Calculated degree of spin polarisation near the Fermi level, density of states near the Fermi level and net spin moment per atom of crystals of space group C2/m that contain nickel

The degree of spin polarisation near the Fermi level, density of states near the Fermi level and net spin moment per atom of 10 crystals of space group C2/m that contain nickel were calculated with PBEsol in SIESTA, and the results are collected in the following table. Unlike the other columns, the mean atomic mass needs no calculation of this kind, since it follows from the formula.

| crystal | degree of spin polarisation (%) | DOS within 0.2 eV of the Fermi level (states/eV per atom) | mean atomic mass (u) | net moment per atom (μB) |
|---|---|---|---|---|
| Fe3Ni | 19.78 | 1.09 | 56.6 | 1.96 |
| Fe2Ni3 | 64.51 | 0.91 | 57.6 | 1.42 |
| Co4Ni | 72.45 | 1.11 | 58.9 | 1.42 |
| Co3Ni2 | 67.53 | 0.97 | 58.8 | 1.24 |
| FeNi4 | 72.72 | 1.20 | 58.1 | 1.03 |
| CoNi4 | 75.37 | 1.29 | 58.7 | 0.84 |
| CoNi5 | 75.54 | 1.30 | 58.7 | 0.81 |
| Ni4Pd | 80.67 | 1.65 | 68.2 | 0.59 |
| Ni2Cu2Ru | 21.67 | 1.11 | 69.1 | 0.39 |
| NiCu | 26.69 | 1.07 | 61.1 | 0.06 |

The degree of spin polarisation near the Fermi level is highest for Ni4Pd, at 80.67 %, and lowest for Fe3Ni, at 19.78 %. The degree of spin polarisation near the Fermi level and the density of states near the Fermi level tend to rise together: where the degree of spin polarisation near the Fermi level is higher, the density of states near the Fermi level is usually higher too. A case that runs against it is Fe2Ni3, whose degree of spin polarisation near the Fermi level of 64.51 % exceeds the 19.78 % of Fe3Ni, while its density of states near the Fermi level of 0.91 states/eV per atom is lower than the value for Fe3Ni, 1.09 states/eV per atom. Taking the 4 crystals that contain cobalt as one group, we find a mean degree of spin polarisation near the Fermi level of 72.72 %, and for all other crystals 47.67 %.